Outward shift of the neighbours, defect formation energy and maximum shift of a host atom of point defects in crystals that contain bromine

The table below lists the outward shift of the neighbours, defect formation energy and maximum shift of a host atom of 8 point defects in crystals that contain bromine, all calculated with SevenNet-0 in SevenNet.

```
crystal     crystal structure                                                                   defect  mean outward shift of neighbours (Å)  defect formation energy (eV)  max. shift of a host atom (Å)
LiBr                rock salt                                             Li vacancy, cell of 53 atoms                                 0.082                         2.485                           0.10
Li3BrCl2                 P3m1                        Cl-on-Br antisite (site 1 of 2), cell of 36 atoms                                −0.128                        −0.503                           0.15
Na6BrCl5                 Cmmm                               Na vacancy (site 4 of 4), cell of 23 atoms                                 0.083                         3.509                           0.16
Na6BrClO2               Fm-3m                                             Na vacancy, cell of 39 atoms                                 0.118                         2.163                           0.18
Cs2LiInBr6              Fm-3m                                             Cs vacancy, cell of 29 atoms                                 0.044                         3.667                           0.26
Ca2BrN                   R-3m  Ca vacancy, +2.25% biaxial strain in the (0001) plane, cell of 27 atoms                                 0.283                         3.551                           0.28
Ba2CuBrO2                R-3m                                             Ba vacancy, cell of 23 atoms                                 0.373                         5.304                           0.37
CaBr2                       –                                      Br vacancy, sheet, cell of 35 atoms                                 0.400                         2.757                           0.41
```

The largest maximum shift of a host atom in the table belongs to the Br vacancy in CaBr2 (0.41 Å), and the smallest to the Li vacancy in LiBr (0.10 Å). On the whole, the outward shift of the neighbours is larger where the maximum shift of a host atom is larger, although the trend is not strict. Not every pair follows this pattern. Although the Cs vacancy in Cs2LiInBr6 has a larger maximum shift of a host atom than the Na vacancy in Na6BrCl5, 0.26 Å versus 0.16 Å, its outward shift of the neighbours of 0.044 Å is smaller than that of the Na vacancy in Na6BrCl5, which is 0.083 Å. If we separate the 3 crystals that contain chlorine from the rest, their mean maximum shift of a host atom is 0.16 Å, against 0.28 Å for the others.

These energies describe neutral defects and are referred to the pure elements as the source and sink of atoms.